### Results for crystals that contain aluminium: maximum zone-centre phonon frequency without LO shift, bulk modulus, longitudinal speed of sound and minimum direct gap

The table below lists the maximum zone-centre phonon frequency without LO shift, bulk modulus, longitudinal speed of sound and minimum direct gap of 16 crystals that contain aluminium, which we calculate with PBE in the unnamed plane-wave code.

```
crystal            structure  max. phonon at Γ, no LO shift (cm⁻¹)  bulk modulus (GPa)  longitudinal speed of sound (km/s)  minimum direct gap (eV)
Al4SbAs2P               Pmm2                                   403               64.93                                 5.7                    0.839
AlGa5N6                   Cm                                   709              176.10                                 7.6                    2.036
Sc4AlN5                 R-3m                                   678              205.85                                 9.7                    1.333
Ti2AlCuO6                 R3                                   692              186.20                                 7.8                    1.028
Al2SbAs                P-4m2                                   348               56.87                                 5.1                    0.692
Al2InSbP2               P3m1                                   411               60.81                                 5.3                    0.432
Al4SbAsP2                R3m                                   435               67.42                                 6.1                    0.611
ScAl3Ga2N6              P3m1                                   790              173.58                                 8.4                    2.864
ScAlGa2O6                 R3                                   657              191.41                                 7.8                    3.830
LaAlO3      cubic perovskite                                   639              191.87                                 7.5                    3.627
ScAlP2                  P3m1                                   380               69.29                                 6.3                    1.801
Al4AsP3                 Amm2                                   418               78.57                                 7.2                    1.480
AlIn2N3                 P3m1                                   744              139.57                                 6.2                    0.182
YAl2N3                 P-3m1                                   699              200.12                                 8.5                    1.472
Al3SbAs2                  Pm                                   360               59.84                                 5.3                    0.898
Sc4AlN5                 C2/m                                   640              202.94                                 9.8                    1.336
```

The maximum zone-centre phonon frequency without LO shift ranges from 348 cm⁻¹ for Al2SbAs to 790 cm⁻¹ for ScAl3Ga2N6. On the whole, the maximum zone-centre phonon frequency without LO shift rises with the longitudinal speed of sound, with some exceptions. The tendency does not hold for Sc4AlN5 (C2/m) and AlIn2N3. With 9.8 km/s against 6.2 km/s, Sc4AlN5 (C2/m) has the higher longitudinal speed of sound, yet its maximum zone-centre phonon frequency without LO shift is lower: 640 cm⁻¹ against 744 cm⁻¹. Of the crystals in the table, 5 contain antimony. Their mean maximum zone-centre phonon frequency without LO shift is 391 cm⁻¹, that of the others 641 cm⁻¹.